## Shear modulus, maximum zone-centre phonon frequency without LO shift, density and volume per atom calculated for crystals of space group Pmmm

For 8 crystals of space group Pmmm, the shear modulus, maximum zone-centre phonon frequency without LO shift, density and volume per atom were obtained from PET-OMat-S calculations carried out in UPET 0.3.1, and the results are compiled below.

<table>
<tr><th>crystal</th><th>shear modulus (GPa)</th><th>max. phonon at Γ, no LO shift (cm⁻¹)</th><th>density (g/cm³)</th><th>volume per atom (Å³)</th></tr>
<tr><td>FePdPt2</td><td>92</td><td>215.08</td><td>16.126</td><td>14.221</td></tr>
<tr><td>TaRu2W</td><td>75</td><td>206.85</td><td>15.156</td><td>15.529</td></tr>
<tr><td>Mn6CuPt5</td><td>54</td><td>249.12</td><td>12.824</td><td>14.768</td></tr>
<tr><td>MnFe2Ni3</td><td>63</td><td>277.06</td><td>8.313</td><td>11.409</td></tr>
<tr><td>Cd2Sn2TeSe3</td><td>23</td><td>127.53</td><td>6.342</td><td>27.061</td></tr>
<tr><td>Cr3GaB4</td><td>110</td><td>907.93</td><td>6.327</td><td>8.823</td></tr>
<tr><td>Ti2AlGa</td><td>62</td><td>305.20</td><td>5.001</td><td>15.975</td></tr>
<tr><td>RbLaSi4</td><td>21</td><td>458.96</td><td>3.396</td><td>27.437</td></tr>
</table>

A broad inverse correlation between shear modulus and volume per atom is observed, with a higher shear modulus mostly going together with a smaller volume per atom. One counterexample is found in FePdPt2, whose shear modulus is higher than that of MnFe2Ni3 (92 GPa against 63 GPa) while its volume per atom is larger (14.221 Å³ against 11.409 Å³). The upper end of the shear modulus range is occupied by Cr3GaB4 (110 GPa) and the lower end by RbLaSi4 (21 GPa).